# Computed maximum zone-centre phonon frequency without LO shift, bulk modulus and density in a set of crystals of three elements

The following values of maximum zone-centre phonon frequency without LO shift, bulk modulus and density were obtained by calculation for 7 crystals of three elements. All calculations used PET-OMat-S as implemented in UPET.

```
crystal   structure  max. phonon at Γ, no LO shift (cm⁻¹)  bulk modulus (GPa)  density (g/cm³)
NbNiSi4        R-3m                                   380              138.74              4.9
Al2CoRh        C2/m                                   366              151.82              6.7
Al3InNi4      Im-3m                                   307              148.00              6.9
InAu2Sb3       Imm2                                   155               55.32              8.4
Cu4GeTe5       R-3m                                   154               66.47              7.4
CdHg4S5       I-4m2                                   257               48.89              6.7
Hf3NbO8        Amm2                                   663              169.66              9.4
```

The data show that a higher maximum zone-centre phonon frequency without LO shift is usually found alongside a higher bulk modulus. Compared with CdHg4S5, Cu4GeTe5 has a higher bulk modulus, 66.47 GPa against 48.89 GPa. Its maximum zone-centre phonon frequency without LO shift, however, is lower: 154 cm⁻¹ against 257 cm⁻¹. The highest maximum zone-centre phonon frequency without LO shift in the table is that of Hf3NbO8, at 663 cm⁻¹, and the lowest is that of Cu4GeTe5, at 154 cm⁻¹.